## Density of states near the Fermi level and distance to the site's neighbours of point defects in crystals that contain oxygen

The density of states near the Fermi level and distance to the site's neighbours given below were computed for 12 point defects in crystals that contain oxygen at the PBEsol level, with VASP used for all runs.

```
crystal      crystal structure                      defect  DOS within 0.4 eV of the Fermi level (states/eV per atom)  mean distance to neighbours (Å)
Sr2Co2O5                P4/mmm                        5% N                                                       0.58                             1.77
CoPdSO                     R3m   N-doped, cell of 28 atoms                                                       0.57                             1.91
Ba2YCu3O7                 Pmmm                     14.3% N                                                       0.56                             1.89
Cu2GeO4               I4_1/amd  Al-doped, cell of 28 atoms                                                       0.49                             1.79
Ti2CO                     R-3m   F-doped, cell of 28 atoms                                                       0.42                             2.30
CuO                          –             5.56% Bi, sheet                                                       0.41                             2.21
Sr3Fe2Cl2O5             I4/mmm                      25% Te                                                       0.35                             3.17
Cu3Sn4O12                 Im-3                    12.5% Ge                                                       0.32                             1.93
Sr2HfCrO6                Fm-3m  Rh-doped, cell of 40 atoms                                                       0.31                             1.95
Ba2TaSnO6               P4/mmm                     16.7% H                                                       0.21                             2.13
CaCuO2                  P4/mmm  Sr-doped, cell of 32 atoms                                                       0.18                             2.56
ReW2O9                    Cmmm   P-doped, cell of 24 atoms                                                       0.08                             2.46
```

Where a crystal has a higher density of states near the Fermi level than another, its distance to the site's neighbours is in most cases smaller. An exception is found for F-doped Ti2CO and Cu3Sn4O12 with 12.5% Ge: F-doped Ti2CO has the higher density of states near the Fermi level of the two (0.42 states/eV per atom against 0.32 states/eV per atom), yet its distance to the site's neighbours is larger (2.30 Å against 1.93 Å). Of all entries, Sr3Fe2Cl2O5 with 25% Te has the largest distance to the site's neighbours, at 3.17 Å, while Sr2Co2O5 with 5% N has the smallest distance to the site's neighbours, at 1.77 Å.